For 12 crystals that contain indium, the following table gives the density and volume per atom as calculated with PBE in VASP. Keep in mind that the mean atomic mass column is taken from the formula, not from the calculations. With PBE, volumes are usually a bit larger than the measured values, and the densities correspondingly a bit too low.

\begin{tabular}{lrrrr}
\hline
crystal & structure & mean atomic mass (u) & density (g/cm³) & volume per atom (Å³) \\
\hline
InP3 & I4/mmm & 51.9 & 4.6 & 18.85 \\
InB5 & F-43m & 28.1 & 4.7 & 9.89 \\
In3PS3 & P6mm & 67.4 & 4.9 & 22.75 \\
In3Cu & P4mm & 102.0 & 5.1 & 33.22 \\
In3P2 & Cm & 81.3 & 5.2 & 25.95 \\
Ti2In & antifluorite & 70.2 & 5.2 & 22.24 \\
GaIn3As4 & P-43m & 89.2 & 5.3 & 28.10 \\
In3Se & P-3m1 & 105.9 & 6.1 & 28.74 \\
InAs3 & P4/mmm & 84.9 & 6.6 & 21.27 \\
In3Sb & Immm & 116.6 & 6.9 & 28.25 \\
InWSe3 & cubic perovskite & 107.1 & 7.1 & 25.21 \\
TaIn2 & fluorite & 136.9 & 8.9 & 25.47 \\
\hline
\end{tabular}

A larger volume per atom mostly goes with a higher mean atomic mass here, although the trend is not strict. Not all crystals follow this pattern. The volume per atom is larger for In3Cu (33.22 Å³) than for TaIn2 (25.47 Å³), whereas the mean atomic mass of In3Cu (102.0 u) is lower than that of TaIn2 (136.9 u).

The volume per atom of In3P2, 25.95 Å³, is very close to that of TaIn2, 25.47 Å³. Their mean atomic mass is not: 81.3 u for In3P2 and 136.9 u for TaIn2. No crystal here goes above the volume per atom of In3Cu, which is 33.22 Å³, or below that of InB5, which is 9.89 Å³.